Bismuth-doped crystals: maximum atomic spin moment and maximum gap near the Fermi level

This memo covers 6 bismuth-doped crystals. For each, maximum atomic spin moment and maximum gap near the Fermi level were calculated with mBEEF, using VASP. The input structures had already been relaxed using r2SCAN.

| crystal | crystal structure | defect | max. spin moment of an atom (μB) | max. gap near the Fermi level (eV) |
|---|---|---|---|---|
| MgGeP2 | I-42d | Bi-doped, cell of 40 atoms | 0.19 | 0.73 |
| SiS2 | I-42d | Bi-doped, cell of 48 atoms | 0.14 | 1.96 |
| Cu2ZnSnS4 | I-4 | Bi-doped, cell of 40 atoms | 0.08 | 0.64 |
| Mg2Cd3Se5 | I-4m2 | Bi-doped, cell of 50 atoms | 0.27 | 1.24 |
| MgSe | rock salt | Bi-doped, cell of 54 atoms | 0.30 | 1.30 |
| Cu2HgSiTe4 | I-42m | Bi-doped, cell of 40 atoms | 0.20 | 0.46 |

No clear link between the maximum atomic spin moment and the maximum gap near the Fermi level appears in these results. Bi-doped SiS2 has the largest maximum gap near the Fermi level in the table, at 1.96 eV. Bi-doped Cu2HgSiTe4 has the smallest, at 0.46 eV.